Films with (100) faces and their mean nearest-neighbour distance and work function

The following table gathers calculated mean nearest-neighbour distance and work function for 8 films with (100) faces. The calculations were performed in the unnamed plane-wave code at the r2SCAN level.

```
crystal,crystal structure,film,mean nearest-neighbour distance (Å),work function (eV)
BaAg2Ge2(100),–,"9 Å, Ag at the surface",2.7159,3.7
In2AgAsSe2(100),I-4m2,10.7 Å,2.5997,4.7
Nb3Si3SnAs2(100),–,"10 Å, Sn at the surface",2.5896,4.4
Hf2Ge3Pb(100),–,"8 Å, Pb at the surface",2.7424,4.3
CoSbS(100),Pmn2_1,9.0 Å,2.2627,4.9
AuSnAs(100),C2,16.7 Å,2.5497,5.0
CoIrSiGe(100),P2_1,4.7 Å,2.3632,4.7
SrCu2Sb2(100),P4/nmm,9.0 Å,2.7237,4.1
```

A larger mean nearest-neighbour distance tends to go with a smaller work function in this table. The tendency does not hold for Hf2Ge3Pb(100) and BaAg2Ge2(100). Although the mean nearest-neighbour distance of Hf2Ge3Pb(100) is larger (2.7424 Å as against 2.7159 Å), its work function of 4.3 eV is larger than the 3.7 eV of BaAg2Ge2(100). The work function is largest for AuSnAs(100), with 5.0 eV, and smallest for BaAg2Ge2(100), with 3.7 eV.